Calculated values (r2SCAN, the unnamed code) of the volume per atom and density are listed for 9 crystals that contain hafnium. No calculation is needed for the mean atomic mass, which follows from the formula.

```json
[
  {"crystal": "HfTi3CN3", "structure": "P4mm", "mean atomic mass (u)": 47, "volume per atom (Å³)": 10.3, "density (g/cm³)": 7.6},
  {"crystal": "HfTiO4", "structure": "P2_12_12_1", "mean atomic mass (u)": 48, "volume per atom (Å³)": 11.9, "density (g/cm³)": 6.8},
  {"crystal": "HfTiO4", "structure": "Pmmn", "mean atomic mass (u)": 48, "volume per atom (Å³)": 10.5, "density (g/cm³)": 7.7},
  {"crystal": "Hf3GeO8", "structure": "Pmmm", "mean atomic mass (u)": 61, "volume per atom (Å³)": 11.8, "density (g/cm³)": 8.6},
  {"crystal": "Ba2HfTaO6", "structure": "Fm-3m", "mean atomic mass (u)": 73, "volume per atom (Å³)": 14.1, "density (g/cm³)": 8.6},
  {"crystal": "Ba2Hf2S3O3", "structure": "Fmmm", "mean atomic mass (u)": 78, "volume per atom (Å³)": 19.6, "density (g/cm³)": 6.6},
  {"crystal": "HfRuPb2O6", "structure": "P4/mmm", "mean atomic mass (u)": 79, "volume per atom (Å³)": 13.3, "density (g/cm³)": 9.9},
  {"crystal": "Hf3NbC4", "structure": "Pm-3m", "mean atomic mass (u)": 85, "volume per atom (Å³)": 12.1, "density (g/cm³)": 11.6},
  {"crystal": "Hf3W3Sb2", "structure": "R32", "mean atomic mass (u)": 166, "volume per atom (Å³)": 18.6, "density (g/cm³)": 14.9}
]
```

Ba2Hf2S3O3 has the largest volume per atom in the table, 19.6 Å³, and HfTi3CN3 the smallest, 10.3 Å³. In most cases, the crystal with the larger volume per atom also has the higher mean atomic mass. An exception: the volume per atom of Ba2HfTaO6 is larger than that of Hf3NbC4 (14.1 Å³ against 12.1 Å³), but its mean atomic mass is lower (73 u against 85 u). Average volume per atom of the 3 crystals that contain titanium: 10.9 Å³. Of the others: 14.9 Å³.